**Crystals with the zinc-blende structure that contain molybdenum: volume per atom and density**

Below are volume per atom and density of 6 crystals with the zinc-blende structure that contain molybdenum. We calculated them with VASP 6.6.1 at the PBE level. The column for mean atomic mass comes from the formula alone.

| crystal | mean atomic mass (u) | volume per atom (Å³) | density (g/cm³) |
|---|---|---|---|
| MoF | 57.5 | 14.62 | 6.5 |
| BeMo | 52.5 | 15.88 | 5.5 |
| GaMo | 82.8 | 23.41 | 5.9 |
| MoSb | 108.9 | 28.76 | 6.3 |
| MoSn | 107.3 | 29.30 | 6.1 |
| MoBi | 152.5 | 31.51 | 8.0 |

Of all entries, MoBi has the largest volume per atom, 31.51 Å³. MoF has the smallest one, 14.62 Å³. Crystals with a larger volume per atom mostly have a higher mean atomic mass as well. Compare BeMo (volume per atom 15.88 Å³, mean atomic mass 52.5 u) with MoF (volume per atom 14.62 Å³, mean atomic mass 57.5 u). Here the crystal with the larger volume per atom has the lower mean atomic mass.